Computed mean nearest-neighbour distance, work function, density of states near the Fermi level and surface energy across films that contain silicon

For 16 films that contain silicon I computed the mean nearest-neighbour distance, work function, density of states near the Fermi level and surface energy with PBEsol in GPAW, and the results are collected in the table below.

| crystal | crystal structure | film | mean nearest-neighbour distance (Å) | work function (eV) | DOS within 0.2 eV of the Fermi level (states/eV per atom) | surface energy (J/m²) |
|---|---|---|---|---|---|---|
| Si4GeC(010) | Imm2 | 7.2 Å | 2.1240 | 4.86 | 0.236 | 1.149 |
| Si3Ge3PbC(010) | Cm | 7.7 Å | 2.1581 | 3.89 | 0.276 | 0.827 |
| SiC(100) | Ama2 | 5.7 Å | 1.6939 | 4.63 | 0.344 | 0.182 |
| NiSi(010) | Pmmn | 9.8 Å | 2.3134 | 4.98 | 0.357 | 1.923 |
| TaSi2C3(11-20) | P3m1 | 8.5 Å | 1.8020 | 4.40 | 0.392 | 1.349 |
| SiGeC(010) | Imm2 | 5.1 Å | 2.0104 | 5.07 | 0.418 | 1.664 |
| W3Si5Ge(100) | Fmm2 | 9.1 Å | 2.5253 | 4.45 | 0.544 | 2.410 |
| ZrTiSi2(010) | P2_1/m | 7.4 Å | 2.4949 | 3.76 | 0.585 | 2.071 |
| WMoSi4(110) | C2/m | 5.9 Å | 2.5229 | 4.99 | 0.623 | 2.519 |
| TiNbSi4(010) | P2_1/m | 3.6 Å | 2.4417 | 4.43 | 0.627 | 1.875 |
| Re2SiGe(100) | P2_1 | 9.6 Å | 2.4631 | 4.54 | 0.688 | 2.186 |
| TiSiGe(010) | P2_1/c | 7.3 Å | 2.5017 | 3.99 | 0.791 | 2.081 |
| TiCoSiGe(100) | Pmn2_1 | 5.7 Å | 2.3813 | 4.49 | 0.800 | 1.642 |
| LaMnSi(100) | P4/nmm | 10.0 Å | 2.4946 | 2.88 | 0.809 | 1.406 |
| TiTaSi4(010) | Amm2 | 3.5 Å | 2.4757 | 4.71 | 0.980 | 2.235 |
| CaAlSi(11-20) | P-6m2 | 4.2 Å | 2.6334 | 3.82 | 1.159 | 1.143 |

On the whole, a higher density of states near the Fermi level goes along with a larger mean nearest-neighbour distance in this set. This does not hold for TiCoSiGe(100) and W3Si5Ge(100): the density of states near the Fermi level of TiCoSiGe(100) is higher (0.800 states/eV per atom compared with 0.544 states/eV per atom), but its mean nearest-neighbour distance is smaller, 2.3813 Å against 2.5253 Å.